Calculations with optB86b-vdW in VASP 6.6.1 yield the transverse speed of sound, elastic constant C12 and volume per atom of the 18 crystals of two elements in the table. Only the mean atomic mass is taken directly from the formula.

```
crystal     structure  transverse speed of sound (km/s)  C12 (GPa)  mean atomic mass (u)  volume per atom (Å³)
YBi         rock salt                               2.0      14.99                148.94                30.961
SiC       zinc blende                               7.6     130.26                 20.05                10.459
InN         rock salt                               3.5     117.05                 64.41                12.807
HfN         rock salt                               3.4     247.25                 96.25                11.509
Rh2Sb    antifluorite                               2.3     130.59                109.19                18.042
PbS         rock salt                               2.1      15.32                119.63                26.368
CaPd        CsCl type                               2.0      52.29                 73.25                21.260
TaC       zinc blende                               2.6     181.91                 96.48                13.985
Rh2As    antifluorite                               2.7     124.68                 93.58                15.505
NbGe        rock salt                               2.6      46.42                 82.77                18.154
Ga2Pt    antifluorite                               1.4     108.47                111.51                17.677
AlCo        CsCl type                               4.3     134.55                 42.96                11.397
Ga2Au    antifluorite                               1.3      69.51                112.14                19.338
ScGa3      Cu3Au type                               2.5      48.02                 63.53                17.015
ZnO          wurtzite                               2.7     118.13                 40.69                12.095
Al2Ni    antifluorite                               3.6      78.28                 37.55                15.092
MgO          wurtzite                               4.0     101.32                 20.15                11.948
PtSn2        fluorite                               1.5      78.00                144.17                22.971
```

Of the crystals listed, HfN has the highest elastic constant C12, at 247.25 GPa, and YBi the lowest elastic constant C12, at 14.99 GPa. Crystals with a larger volume per atom tend to have a lower elastic constant C12. A counterexample is Rh2Sb, whose volume per atom of 18.042 Å³ is larger than the 11.948 Å³ of MgO, while its elastic constant C12, 130.59 GPa, is higher than the 101.32 GPa found for MgO. The volume per atom hardly separates HfN from AlCo, at 11.509 Å³ and 11.397 Å³, while the elastic constant C12 does, at 247.25 GPa and 134.55 GPa.